## Notes on shear modulus, density of states near the Fermi level, volume per atom and elastic constant C44 in crystals of space group P4/mmm that contain rhodium

Below are 10 crystals of space group P4/mmm that contain rhodium with their shear modulus, density of states near the Fermi level, volume per atom and elastic constant C44. All values were calculated in the unnamed plane-wave code at the PBEsol level.

| crystal | shear modulus (GPa) | DOS within 0.2 eV of the Fermi level (states/eV per atom) | volume per atom (Å³) | C44 (GPa) |
|---|---|---|---|---|
| Rh2WMo | 167.87 | 0.477 | 14.350 | 206 |
| Ti3Rh2Mo | 58.65 | 0.692 | 14.712 | 52 |
| RhW | 171.45 | 0.469 | 14.445 | 209 |
| In6Rh | 5.27 | 0.471 | 23.373 | 3 |
| In2Rh | 48.16 | 0.486 | 20.755 | 44 |
| Al2RhMo | 99.11 | 0.569 | 14.020 | 118 |
| NbRhIr2 | 202.71 | 0.417 | 14.483 | 246 |
| TaAl5Rh4 | 104.43 | 0.315 | 13.763 | 127 |
| Al2CuRh3 | 101.06 | 0.521 | 12.925 | 125 |
| Fe4Co3Rh | 90.52 | 0.814 | 11.537 | 139 |

On the whole, crystals with a higher elastic constant C44 also have a higher shear modulus, though not without exception. Fe4Co3Rh goes against this: its elastic constant C44 is higher than that of Al2CuRh3 (139 GPa against 125 GPa), yet its shear modulus of 90.52 GPa is lower than the 101.06 GPa of Al2CuRh3.